A table of band gaps for crystals that contain chlorine

We used GPAW with r2SCAN to calculate the band gaps of 13 crystals that contain chlorine, and the table summarizes what came out. Before the calculations, the structures were relaxed with a different method, PBE. The column of mean atomic masses is derived from the formulas, not from the calculations.

```
crystal,structure,band gap (eV),mean atomic mass (u)
Na3VAs2Cl2,Fmm2,0.721,42.6
Cs2InAgCl6,Fm-3m,1.540,70.1
TlCl,rock salt,2.817,119.9
GaHgS2Cl,P2/m,0.985,74.0
Li3AuCl4,I4/mmm,0.000,44.9
KCl,rock salt,5.684,37.3
LuH2Cl,P6/mmm,0.201,53.1
Cs2Au2I3Cl3,Fmm2,0.678,114.7
LiInBiCl,P-6m2,0.000,91.5
LiInAsCl,P-6m2,0.000,58.0
Cs2InBiBr4Cl2,I4/mmm,1.098,98.0
Zr2Ge2PCl,P4mm,0.000,65.7
Cs2IrI3Cl3,R3m,0.000,105.0
```

Sorting the crystals by mean atomic mass gives no clear ordering of the band gap.